Listed below are net spin moment per atom and mean nearest-neighbour distance for 9 films with (100) faces. None of the values is measured, since all come from PBE calculations in VASP.

| crystal | crystal structure | film | net moment per atom (μB) | mean nearest-neighbour distance (Å) |
|---|---|---|---|---|
| NbVO4(100) | P-42_1m | 9.4 Å | 0.3 | 1.9056 |
| Mn2SiGe(100) | P2_1 | 4.6 Å | 1.2 | 2.4108 |
| BaFe2P2O8(100) | P-1 | 8.1 Å | 0.6 | 1.7129 |
| AlCo2Ni(100) | I4/mmm | 5.3 Å | 0.8 | 2.4699 |
| KMnP(100) | P4/nmm | 9.5 Å | 0.8 | 2.5873 |
| CeRuPO(100) | P4/nmm | 8.0 Å | 0.1 | 2.2753 |
| Na2Ni2Au(100) | – | 7 Å, Ni at the surface | 0.3 | 2.6352 |
| YFe2B2(100) | I4/mmm | 7.2 Å | 0.5 | 2.0802 |
| MnFeNi2(100) | I-4m2 | 3.6 Å | 2.1 | 2.3919 |

Of the crystals listed, Na2Ni2Au(100) has the largest mean nearest-neighbour distance, at 2.6352 Å. The smallest mean nearest-neighbour distance belongs to BaFe2P2O8(100), at 1.7129 Å. Within this table, the mean nearest-neighbour distance and the net spin moment per atom show no evident correlation. A similar mean nearest-neighbour distance does not imply a similar net spin moment per atom. Mn2SiGe(100) and MnFeNi2(100) have mean nearest-neighbour distances of 2.4108 Å and 2.3919 Å but net spin moments per atom of 1.2 μB and 2.1 μB.